## Crystals of space group Fm-3m: density, maximum atomic spin moment and volume per atom

The table below gives the calculated density, maximum atomic spin moment and volume per atom of 6 crystals of space group Fm-3m, obtained with PW91 in VASP 6.6.1. With PW91, volumes are generally slightly larger than measured ones, so densities are slightly underestimated.

```
crystal    density (g/cm³)  max. spin moment of an atom (μB)  volume per atom (Å³)
Ba2NbRuO6             6.95                              0.74                13.487
Ti3Sn                 6.06                              0.80                17.981
AlRu3                 9.73                              0.91                14.086
BaCaRu2O6             6.29                              1.00                12.563
AlFe3                 6.86                              2.33                11.767
GaFe3                 8.30                              2.38                11.865
```

At the top end, GaFe3 reaches a maximum atomic spin moment of 2.38 μB, and at the bottom end Ba2NbRuO6 has 0.74 μB. The volume per atom generally runs against the maximum atomic spin moment: where one is larger, the other is usually smaller. The tendency does not hold for Ti3Sn against Ba2NbRuO6: the maximum atomic spin moment is larger for Ti3Sn (0.80 μB against 0.74 μB), whereas its volume per atom is larger (17.981 Å³ against 13.487 Å³).